# Results for crystals that contain cadmium: volume per atom, Young's modulus and bulk modulus

Calculated values of volume per atom, Young's modulus and bulk modulus are given below for 11 crystals that contain cadmium. All calculations were performed with PET-OMAD-S in UPET 0.3.1.

\begin{tabular}{lrrr}
\hline
crystal & volume per atom (Å³) & Young's modulus (GPa) & bulk modulus (GPa) \\
\hline
CdSnO3 (R-3) & 13.01 & 112.6 & 139 \\
Ti2CdSi (Imma) & 15.92 & 139.2 & 119 \\
CdPt (WC type) & 16.79 & 128.3 & 156 \\
Cd3Pd3Bi2 (Pm) & 20.08 & 54.1 & 84 \\
Mg5Cd (P-62m) & 21.55 & 50.3 & 39 \\
Zn2Cd3Se3S2 (Cm) & 24.29 & 55.2 & 59 \\
Sr2AlCdHg4 (R-3m) & 24.38 & 19.4 & 43 \\
Mg3Cd3Se2S4 (P3m1) & 24.76 & 43.2 & 54 \\
MgCd3SeS3 (R3m) & 24.98 & 43.6 & 57 \\
MgCd5Se3S3 (P3m1) & 26.06 & 41.5 & 54 \\
Cd2TeSe (P3m1) & 31.14 & 36.4 & 44 \\
\hline
\end{tabular}

Of the listed crystals, Cd2TeSe has the largest volume per atom, at 31.14 Å³, and CdSnO3 the smallest, at 13.01 Å³. Crystals with a higher Young's modulus mostly have a smaller volume per atom. One exception is given by MgCd3SeS3 and Sr2AlCdHg4, with values of Young's modulus of 43.6 GPa and 19.4 GPa and values of volume per atom of 24.98 Å³ and 24.38 Å³. Here the crystal with the higher Young's modulus, MgCd3SeS3, has the larger volume per atom.